We calculated the effective electron mass and minimum direct gap of 12 crystals that contain nitrogen at the GLLB-SC level with GPAW 26.7.0. The values are listed in the table below. Structural relaxation had been carried out with PBEsol before the present calculations.

```
crystal   structure  electron mass (mₑ)  minimum direct gap (eV)
GaIn3N4        C2/m               0.102                    1.506
Si5PbN8       F-43m               0.241                    3.646
GaAlN2          R3m               0.245                    4.351
AlGa2N3      Cmc2_1               0.246                    4.229
Al2GaN3        P3m1               0.270                    4.814
Al3InN4        C2/m               0.297                    3.355
ScAlN2       P4/mmm               0.350                    2.253
B2PN             Cm               0.517                    1.625
Si3N4         I-43d               0.672                    7.024
Zr3Si3N8         C2               0.735                    3.345
Al3BN4         C2/m               1.015                    4.952
Ti2N2O       Cmc2_1               1.017                    3.892
```

For the crystals considered here, knowing the minimum direct gap gives little indication of the effective electron mass. Across the table, the effective electron mass is largest for Ti2N2O (1.017 mₑ) and smallest for GaIn3N4 (0.102 mₑ).